## Calculated density, minimum optical phonon frequency, elastic constant C11 and elastic constant C44 of crystals that contain barium

The table lists density, minimum optical phonon frequency, elastic constant C11 and elastic constant C44 for 9 crystals that contain barium. All values were calculated with MACE-MPA-0 in MACE.

| crystal | density (g/cm³) | min. optical phonon at Γ (cm⁻¹) | C11 (GPa) | C44 (GPa) |
|---|---|---|---|---|
| Ba2SrHf3O9 (P-3m1) | 7.9 | −67.9 | 288.41 | 103 |
| Ba2TiNbO6 (Fm-3m) | 6.2 | 115.2 | 267.28 | 90 |
| Ba2MnCrO6 (P4/mmm) | 6.1 | −193.7 | 208.90 | 80 |
| BaCaRu2O6 (P4/mmm) | 6.2 | −98.8 | 213.67 | 50 |
| Ba2RuBiO6 (Fm-3m) | 7.1 | −107.3 | 222.21 | 35 |
| Ba2ZrTiS6 (Fm-3m) | 4.2 | −88.4 | 116.86 | 29 |
| BaCa3O (Pm-3m) | 3.0 | −150.7 | 26.59 | 25 |
| BaNa2S2 (P-3m1) | 3.0 | 103.2 | 67.68 | 25 |
| Ba6GaN5 (P6_3/mcm) | 5.2 | 25.8 | 81.46 | 10 |

Minimum optical phonon frequency ranges from −193.7 cm⁻¹ for Ba2MnCrO6 up to 115.2 cm⁻¹ for Ba2TiNbO6. No clear trend links elastic constant C11 to minimum optical phonon frequency in this set. For the 6 entries that contain oxygen, the mean minimum optical phonon frequency comes to −83.9 cm⁻¹, while the rest come to 13.5 cm⁻¹.

Phonon frequencies are listed below, with imaginary frequencies shown as negative values. A structure with any of these is not stable in the form given.